**Crystals of space group Pmc2_1 and their minimum direct gaps**

In this section I turn to 8 crystals of space group Pmc2_1. Their minimum direct gaps, as listed below, come from calculations with rev-vdW-DF2 that I carried out in Quantum ESPRESSO. The column of mean atomic masses stands apart from the others: its values follow from the composition alone.

| crystal | minimum direct gap (eV) | mean atomic mass (u) |
|---|---|---|
| Ge4Te3Se | 0.6 | 94.04 |
| Mo2Te3S | 0.8 | 101.13 |
| Sb4Se3S3 | 0.9 | 82.01 |
| GeSnO2 | 1.7 | 55.83 |
| WCl2O2 | 2.0 | 57.35 |
| TiWO5 | 1.3 | 44.53 |
| HfWO5 | 1.0 | 63.19 |
| GePbS2 | 1.3 | 85.99 |

By and large, minimum direct gap and mean atomic mass run against each other in this table. Consider WCl2O2 and TiWO5. The minimum direct gap is 2.0 eV for WCl2O2 and 1.3 eV for TiWO5, so WCl2O2 has the larger minimum direct gap. Its mean atomic mass, however, is higher: 57.35 u, as against 44.53 u.

I have separated the 4 crystals that contain oxygen from the rest. Their mean minimum direct gap is 1.5 eV, against 0.9 eV for the others. The largest minimum direct gap in the table belongs to WCl2O2 and the smallest to Ge4Te3Se.